Results for films that contain hafnium: mean nearest-neighbour distance and density of states near the Fermi level

The table lists the mean nearest-neighbour distance and density of states near the Fermi level of 7 films that contain hafnium, calculated with r2SCAN in the unnamed code.

```
crystal             crystal structure                    film  mean nearest-neighbour distance (Å)  DOS within 0.2 eV of the Fermi level (states/eV per atom)
HfVO4(010)                       Cmmm                   9.9 Å                               1.9326                                                        0.2
Hf2TiCN2(010)                    Imm2                   9.0 Å                               2.1420                                                        0.2
HfN(001)                    rock salt                  11.3 Å                               2.2264                                                        0.3
Hf2Ti2PdSi6Ge(100)                  –  9 Å, Pd at the surface                               2.5293                                                        0.5
Zr3HfN4(100)                     Imm2                   4.7 Å                               2.1123                                                        0.6
Hf2CuPt(110)                        –  9 Å, Cu at the surface                               2.7040                                                        0.9
ScHfCu2(110)                   P4/mmm                   4.5 Å                               2.5692                                                        1.1
```

- The largest mean nearest-neighbour distance in the table belongs to Hf2CuPt(110), at 2.7040 Å, and the smallest to HfVO4(010), at 1.9326 Å.
- The mean nearest-neighbour distance and the density of states near the Fermi level mostly rise together across the table.
- Compare HfN(001) with Zr3HfN4(100): the mean nearest-neighbour distance is 2.2264 Å against 2.1123 Å, while the density of states near the Fermi level is 0.3 states/eV per atom against 0.6 states/eV per atom, so HfN(001) has the lower density of states near the Fermi level despite the larger mean nearest-neighbour distance.
- The mean nearest-neighbour distance barely differs between Hf2TiCN2(010) (2.1420 Å) and Zr3HfN4(100) (2.1123 Å), while the density of states near the Fermi level does: 0.2 states/eV per atom against 0.6 states/eV per atom.